Data for films that contain scandium: electron affinity, minimum direct gap and ionisation energy

For 15 films that contain scandium, the electron affinity, minimum direct gap and ionisation energy were calculated with LDA, using CP2K. The values are given in the table below. Relaxation of the crystal structures had been carried out with PBEsol in advance.

```
crystal          crystal structure                     film  electron affinity (eV)  minimum direct gap (eV)  ionisation energy (eV)
YScIn2N4(11-20)               R-3m                    6.7 Å                    4.11                      0.3                     4.4
Sc2GaInN4(110)              P4/mmm                    9.0 Å                    4.17                      0.3                     4.4
Sc2SeSO(11-20)              P6_3mc                    7.1 Å                    3.55                      1.8                     5.2
YScAlN3(11-20)                P3m1                    8.0 Å                    2.84                      0.9                     3.5
Sc3AlN4(010)                  C2/m                    4.6 Å                    3.60                      0.3                     3.9
Sc2O3(0001)                  P-3m1                   11.1 Å                    3.64                      4.0                     7.4
ScAlCu2O4(010)                C2/m                    4.5 Å                    2.93                      1.8                     4.7
Sc2InN3(110)                I4/mmm                    6.8 Å                    3.19                      1.3                     4.5
Sc2GaN3(001)                I4/mmm                   19.7 Å                    3.71                      0.2                     3.9
Sc2SnO5(001)                  Cmcm                   15.7 Å                    2.38                      3.4                     5.6
LaYSc2O6(010)                   Cm                    3.5 Å                    2.71                      2.9                     5.5
ScIn2Cu3O6(010)               C2/m                    4.9 Å                    4.29                      0.8                     5.0
ScAlGaN3(110)                 I4mm                    8.6 Å                    2.94                      1.5                     4.5
ScGa2InN4(010)                   –  12 Å, Sc at the surface                    2.78                      1.0                     3.8
Sc3In2N5(110)               I4/mmm                    9.1 Å                    3.77                      0.8                     4.5
```

A larger minimum direct gap tends to go with a higher ionisation energy in this table. YScAlN3(11-20) and YScIn2N4(11-20) run against this tendency. Although YScAlN3(11-20) has the larger minimum direct gap (0.9 eV, compared with 0.3 eV for YScIn2N4(11-20)), its ionisation energy of 3.5 eV is lower than the 4.4 eV of YScIn2N4(11-20). ScGa2InN4(010) and Sc2GaInN4(110) constitute a further counterexample. The larger minimum direct gap is obtained for ScGa2InN4(010), at 1.0 eV compared with 0.3 eV for Sc2GaInN4(110). Nevertheless, the ionisation energy of ScGa2InN4(010) (3.8 eV) is lower than the 4.4 eV calculated for Sc2GaInN4(110). Of the crystals listed, Sc2O3(0001) has the highest ionisation energy, at 7.4 eV, and YScAlN3(11-20) the lowest, at 3.5 eV. Taken together, the 6 crystals that contain oxygen give a mean ionisation energy of 5.6 eV, the remaining ones a mean of 4.2 eV.